**Table of band gap, mean nearest-neighbour distance and maximum atomic spin moment for crystals that contain strontium**

Listed here are 11 crystals that contain strontium with their band gap, mean nearest-neighbour distance and maximum atomic spin moment, all calculated with PBEsol using Quantum ESPRESSO.

| crystal | structure | band gap (eV) | mean nearest-neighbour distance (Å) | max. spin moment of an atom (μB) |
|---|---|---|---|---|
| Sr2CdMoS6 | I4/m | 0.0 | 2.52 | 0.42 |
| NaSr3IrO6 | R-3c | 0.0 | 2.17 | 0.81 |
| Sr2RuSnO6 | P4/mbm | 0.0 | 2.12 | 0.67 |
| SrRu2PbO6 | I-42m | 0.0 | 2.09 | 0.81 |
| Sr2NiMoO6 | Fm-3m | 0.6 | 2.09 | 1.57 |
| SrMgZrVO6 | F-43m | 0.0 | 2.08 | 0.67 |
| BaSrMn2O6 | P-6m2 | 0.0 | 2.07 | 2.39 |
| Sr2NiWO6 | I4/m | 0.7 | 2.06 | 1.57 |
| SrMnCO2 | P4/mmm | 0.0 | 2.06 | 1.75 |
| Sr2TiCoO6 | P4/mmm | 0.0 | 2.05 | 1.22 |
| Sr2FeCuO6 | Fm-3m | 0.0 | 2.03 | 2.31 |

The values of mean nearest-neighbour distance span the interval between Sr2FeCuO6, with 2.03 Å, and Sr2CdMoS6, with 2.52 Å. Crystals with a larger maximum atomic spin moment tend to have a smaller mean nearest-neighbour distance. BaSrMn2O6 is an exception: its maximum atomic spin moment is larger than that of Sr2TiCoO6 (2.39 μB against 1.22 μB), yet its mean nearest-neighbour distance is larger (2.07 Å against 2.05 Å). NaSr3IrO6 and SrMgZrVO6 likewise break the trend. The maximum atomic spin moment of NaSr3IrO6 is larger, at 0.81 μB compared with 0.67 μB, whereas its mean nearest-neighbour distance is larger: 2.17 Å against 2.08 Å for SrMgZrVO6.